**Calculated Young's modulus, mean nearest-neighbour distance, bulk modulus and longitudinal speed of sound of crystals of space group Pmn2_1 that contain tellurium**

Below are the Young's modulus, mean nearest-neighbour distance, bulk modulus and longitudinal speed of sound of 10 crystals of space group Pmn2_1 that contain tellurium. All values come from calculations with PBEsol in VASP 6.6.1.

| crystal | Young's modulus (GPa) | mean nearest-neighbour distance (Å) | bulk modulus (GPa) | longitudinal speed of sound (km/s) |
|---|---|---|---|---|
| Mg2TeSe | 34.38 | 2.6250 | 41.2 | 4.0 |
| LiBiTeSe | 38.11 | 2.7103 | 29.8 | 2.8 |
| Cd2TeSe | 39.56 | 2.6782 | 46.2 | 3.4 |
| Cd2TeS | 42.35 | 2.5958 | 49.6 | 3.6 |
| ZnNiAs2Te2 | 48.51 | 2.3916 | 53.8 | 3.6 |
| CdTeO4 | 49.61 | 1.9036 | 46.2 | 3.5 |
| GaInTeS | 52.79 | 2.5904 | 30.7 | 3.2 |
| AlCuTe2 | 60.94 | 2.5495 | 54.7 | 4.0 |
| Zn2TeSe | 66.31 | 2.4867 | 56.5 | 4.0 |
| FeTeS | 231.62 | 2.3292 | 132.1 | 6.0 |

Where the Young's modulus is higher, the mean nearest-neighbour distance is usually smaller. The tendency does not hold for Zn2TeSe and CdTeO4. Of the two, Zn2TeSe has the higher Young's modulus (66.31 GPa against 49.61 GPa), while its mean nearest-neighbour distance is larger: 2.4867 Å against 1.9036 Å. At 2.7103 Å, the mean nearest-neighbour distance of LiBiTeSe is the largest in the set. That of CdTeO4, 1.9036 Å, is the smallest.